Debye temperature and formation energy of crystals of space group R3m that contain selenium

This table holds Debye temperature and formation energy for 11 crystals of space group R3m that contain selenium, all calculated in UPET 0.3.1 at the PET-MAD-S 1.6 level.

```
crystal,elastic Debye temperature (K),formation energy (eV/atom)
CsKPt4Se6,151,-0.7624
Hg5Se4S,139,-0.2475
Mg3ZnTe3Se,205,-1.0310
Zn5Cd2Se7,241,-0.8184
Hg5Se2S3,144,-0.2323
NaSbTeSe,199,-0.6302
Hg5SeS4,145,-0.2285
Mg4CdSe5,240,-1.3299
NaBiTeSe,186,-0.7507
Zn5Te4Se,233,-0.6338
Mg4CdSe2S3,279,-1.4185
```

Mg4CdSe2S3 has the highest Debye temperature, 279 K. Hg5Se4S has the lowest, 139 K. As a rule, the formation energy is lower in crystals whose Debye temperature is higher.

NaSbTeSe and CsKPt4Se6 go against this tendency. NaSbTeSe has the higher Debye temperature (199 K against 151 K), yet its formation energy is higher: -0.6302 eV/atom against -0.7624 eV/atom. A further case runs against the trend. Hg5Se4S has a Debye temperature of 139 K and a formation energy of -0.2475 eV/atom, while Hg5SeS4 has 145 K and -0.2285 eV/atom, so Hg5SeS4 has the higher Debye temperature of the two, yet its formation energy is higher. Averaged over the 3 crystals that contain cadmium, Debye temperature is 253 K. Over the remaining crystals it is 175 K.